## Crystals of two elements: densities

For this exercise I calculated the densities of 9 crystals of two elements with LDA, running VASP 6.6.1, and collected the results in the table below. I did not calculate the mean atomic mass. It comes directly from the chemical formula.

| crystal | structure | mean atomic mass (u) | density (g/cm³) |
|---|---|---|---|
| Si3N4 | I-43d | 20 | 3.53 |
| GeCl2 | CdI2 type | 48 | 3.37 |
| SiGe | P4_122 | 50 | 4.01 |
| SrCa | WC type | 64 | 2.43 |
| ZrTi | rock salt | 70 | 5.84 |
| SiTe | P6/mmm | 78 | 5.62 |
| Cu3Sb | ReO3 type | 78 | 4.70 |
| TaSi2 | P6_422 | 79 | 9.31 |
| Mg2Sb3 | P-3m1 | 83 | 5.18 |

The density ranges from 2.43 g/cm³ for SrCa up to 9.31 g/cm³ for TaSi2. On the whole, density rises with mean atomic mass in this table, though not in every case. Compare SrCa with Si3N4: with mean atomic mass values of 64 u and 20 u, the mean atomic mass of SrCa is higher. Its density, however, is lower, at 2.43 g/cm³ against 3.53 g/cm³. I find SrCa less dense than Si3N4, although its atoms are heavier. The explanation is the volume per atom, 43.6 Å³ for SrCa and 9.4 Å³ for Si3N4. With density being mass over volume per atom, nothing else is needed. A similar mean atomic mass does not guarantee a similar density. For Cu3Sb I get 78 u and 4.70 g/cm³, for TaSi2 79 u and 9.31 g/cm³.